Computed electron affinity, band gap and ionisation energy of selected sheets that contain bismuth

Calculations with r2SCAN in VASP provide the electron affinity, band gap and ionisation energy of the 12 sheets that contain bismuth compiled below. Before these calculations, all structures were relaxed with PBE.

| crystal | electron affinity (eV) | band gap (eV) | ionisation energy (eV) |
|---|---|---|---|
| BiSb3Te2Se2S2 | 4.813 | 1.15 | 5.962 |
| InGeBiSe4 | 4.975 | 0.94 | 5.910 |
| Bi4Te3S3 | 5.037 | 0.73 | 5.767 |
| Bi2As4Te3Se6 | 4.889 | 0.87 | 5.764 |
| Bi2Sb4Te3Se6 | 4.771 | 0.95 | 5.721 |
| Bi2Te2S | 4.518 | 1.20 | 5.718 |
| Bi2Sb2Te3SeS2 | 4.700 | 0.85 | 5.551 |
| LaBiSe2O | 4.345 | 1.15 | 5.490 |
| LaBiSeSO | 4.251 | 1.13 | 5.378 |
| BiSbTe3 | 4.355 | 1.01 | 5.369 |
| BiSb3Te6 | 4.357 | 0.94 | 5.294 |
| BiAsTe2Se | 4.454 | 0.74 | 5.199 |

Across the table, ionisation energy and electron affinity tend to increase together: crystals with a higher ionisation energy mostly have a larger electron affinity. LaBiSe2O and BiAsTe2Se run counter to this trend. The ionisation energy is 5.490 eV for LaBiSe2O and 5.199 eV for BiAsTe2Se, whereas the electron affinity is 4.345 eV and 4.454 eV, so that the electron affinity of LaBiSe2O is smaller despite its higher ionisation energy. With 5.962 eV, BiSb3Te2Se2S2 shows the highest ionisation energy of the crystals listed, whereas BiAsTe2Se shows the lowest ionisation energy, 5.199 eV.